**Density, elastic constant C13 and elastic constant C33, crystals of space group P4/mmm**

The density, elastic constant C13 and elastic constant C33 of 17 crystals of space group P4/mmm were calculated with PBEsol, using VASP, and are given in the table.

| crystal | density (g/cm³) | C13 (GPa) | C33 (GPa) |
|---|---|---|---|
| K4HI3 | 2.8 | 4 | 30 |
| Ga3Co | 7.7 | 54 | 143 |
| Mg6SbPN2 | 3.5 | 47 | 171 |
| ZnNiAu2 | 15.0 | 152 | 204 |
| Hg2Pt | 15.1 | 92 | 213 |
| AlNi | 6.1 | 146 | 232 |
| TiAlCo2 | 6.7 | 143 | 270 |
| Hf3Pd5 | 13.2 | 128 | 292 |
| Ba2HfTiO6 | 7.4 | 97 | 330 |
| Sr2ZrTiO6 | 5.2 | 87 | 340 |
| Ta2NbRu3 | 13.5 | 202 | 349 |
| AlRh2Ir | 13.0 | 201 | 349 |
| TiNbAl2Ru4 | 8.9 | 165 | 388 |
| SrCaNb2O6 | 5.3 | 91 | 390 |
| NbCo2Ir | 13.2 | 198 | 432 |
| TaW2Mo3 | 14.7 | 172 | 504 |
| NbRhIr2 | 16.6 | 232 | 520 |

Elastic constant C13 tends to be higher where density is higher. Compare Hg2Pt and AlRh2Ir. Hg2Pt has a higher density (15.1 g/cm³ vs 13.0 g/cm³), but its elastic constant C13 is lower: 92 GPa vs 201 GPa. Density averages 14.3 g/cm³ over the 3 crystals that contain iridium and 8.9 g/cm³ over the remaining ones. The highest density belongs to NbRhIr2 (16.6 g/cm³), the lowest density to K4HI3 (2.8 g/cm³).